For 9 sheets that contain hafnium, the minimum direct gap, ionisation energy and energy above the bulk were calculated with PBE+D3(BJ). The program used was VASP 6.6.1. The table below shows the results.

```json
[
  {"crystal": "ZrHf2Se3S3", "form": "3 layers", "minimum direct gap (eV)": 0.6, "ionisation energy (eV)": 5.684, "energy above the bulk (J/m²)": 0.44},
  {"crystal": "Hf3Se5S", "form": "2 layers", "minimum direct gap (eV)": 0.7, "ionisation energy (eV)": 5.535, "energy above the bulk (J/m²)": 0.43},
  {"crystal": "HfS2", "form": "5 layers", "minimum direct gap (eV)": 1.8, "ionisation energy (eV)": 6.242, "energy above the bulk (J/m²)": 0.43},
  {"crystal": "Zr2HfS6", "form": "2 layers", "minimum direct gap (eV)": 1.2, "ionisation energy (eV)": 6.344, "energy above the bulk (J/m²)": 0.42},
  {"crystal": "ZrHf2SeS5", "form": "2 layers", "minimum direct gap (eV)": 1.0, "ionisation energy (eV)": 6.047, "energy above the bulk (J/m²)": 0.42},
  {"crystal": "ZrHfSe3S", "form": "single layer", "minimum direct gap (eV)": 0.5, "ionisation energy (eV)": 5.636, "energy above the bulk (J/m²)": 0.42},
  {"crystal": "ZrHf3S8", "form": "single layer", "minimum direct gap (eV)": 1.1, "ionisation energy (eV)": 6.341, "energy above the bulk (J/m²)": 0.40},
  {"crystal": "HfSn3Se8", "form": "3 layers", "minimum direct gap (eV)": 0.4, "ionisation energy (eV)": 5.953, "energy above the bulk (J/m²)": 0.38},
  {"crystal": "HfPtS4", "form": "3 layers", "minimum direct gap (eV)": 1.1, "ionisation energy (eV)": 5.990, "energy above the bulk (J/m²)": 0.35}
]
```

When the crystals are compared by minimum direct gap, those with a larger minimum direct gap mostly also have a higher ionisation energy. Compare Hf3Se5S and HfSn3Se8. Hf3Se5S has the larger minimum direct gap, 0.7 eV against 0.4 eV. Its ionisation energy, however, is lower: 5.535 eV against 5.953 eV. The largest minimum direct gap in the table belongs to HfS2 (1.8 eV), and the smallest to HfSn3Se8 (0.4 eV). If we take the 5 crystals that contain selenium, their average minimum direct gap is 0.6 eV. The remaining crystals average 1.3 eV.